Calculated maximum shift of a host atom and outward shift of the neighbours of point defects in crystals that contain hafnium

Calculations with PET-OMat-S in UPET supply the maximum shift of a host atom and outward shift of the neighbours of the 11 point defects in crystals that contain hafnium gathered in the following table.

```
crystal     crystal structure                                                                      defect  max. shift of a host atom (Å)  mean outward shift of neighbours (Å)
Zr3HfO8                  Amm2                                  Zr vacancy (site 2 of 2), cell of 23 atoms                           0.23                                   0.2
ZrHf5N6                 P-62m                                  Hf vacancy (site 2 of 2), cell of 35 atoms                           0.12                                   0.1
Hf2SnC               P6_3/mmc                                         Sn-on-Hf antisite, cell of 32 atoms                           0.10                                   0.1
HfOs                     R-3m  Hf-on-Os antisite, +2% biaxial strain in the (111) plane, cell of 32 atoms                           0.06                                   0.1
Zr2Hf2N3                  R3m                                  Hf vacancy (3-fold site), cell of 27 atoms                           0.10                                   0.0
HfTi2N3                 P-3m1                         N vacancy (next to 3 Hf and 3 Ti), cell of 23 atoms                           0.07                                   0.0
ZrHf2Se3S3                  –           Zr-on-Hf antisite (next to 5 S and 1 Se), sheet, cell of 27 atoms                           0.02                                   0.0
Zr2HfS6                 P-3m1                                         Zr-on-Hf antisite, cell of 36 atoms                           0.03                                   0.0
HfSi2                    Cmcm                        Si vacancy (next to 4 Hf and 4 Si), cell of 29 atoms                           0.07                                   0.0
HfTiV2O8                 Cmm2                            Ti-on-V antisite (site 1 of 2), cell of 24 atoms                           0.04                                   0.0
ZrHf2TiSi8                 Pm                           Ti-on-Hf antisite (site 2 of 2), cell of 24 atoms                           0.05                                   0.0
```

Where the maximum shift of a host atom is larger, the outward shift of the neighbours is usually larger too. One exception is the Hf vacancy in Zr2Hf2N3: its maximum shift of a host atom is larger than that of the Hf-on-Os antisite in HfOs (0.10 Å against 0.06 Å), yet its outward shift of the neighbours, 0.0 Å, is smaller than that of the Hf-on-Os antisite in HfOs, 0.1 Å.